We calculated the band gap and maximum atomic spin moment of 7 crystals that contain calcium with mBJ, using VASP 6.6.1, and collect the results in the table below. The crystal structures used in these calculations had been relaxed beforehand with r2SCAN. The column for the mean atomic mass contains values derived from the chemical formulae, not from the calculations.

| crystal | structure | band gap (eV) | max. spin moment of an atom (μB) | mean atomic mass (u) |
|---|---|---|---|---|
| CaMgNi4O8 | I-4 | 1.135 | 1.07 | 31 |
| CaMnO3 | Pnma | 1.699 | 2.50 | 29 |
| CaMnO3 | cubic perovskite | 1.569 | 2.45 | 29 |
| Ca2NiWO6 | I4/m | 2.945 | 1.79 | 42 |
| CaMnC2O6 | R-3 | 4.435 | 4.59 | 22 |
| CaNi2O4 | I4_1/a | 1.352 | 1.11 | 32 |
| CaCr4CoO8 | F-43m | 2.874 | 2.81 | 31 |

A larger maximum atomic spin moment is, for most of the crystals, accompanied by a larger band gap. This trend is not without exceptions. CaMnO3 (Pnma) has a larger maximum atomic spin moment than Ca2NiWO6 (2.50 μB against 1.79 μB), yet its band gap is smaller (1.699 eV against 2.945 eV). The mean maximum atomic spin moment is 1.32 μB among the 3 crystals that contain nickel and 3.09 μB among the remaining ones. With a maximum atomic spin moment of 4.59 μB, CaMnC2O6 stands at the upper end of the range, while CaMgNi4O8, at 1.07 μB, marks the lower end.

These results do not indicate whether each crystal can be prepared, and some of the structures exist only on paper.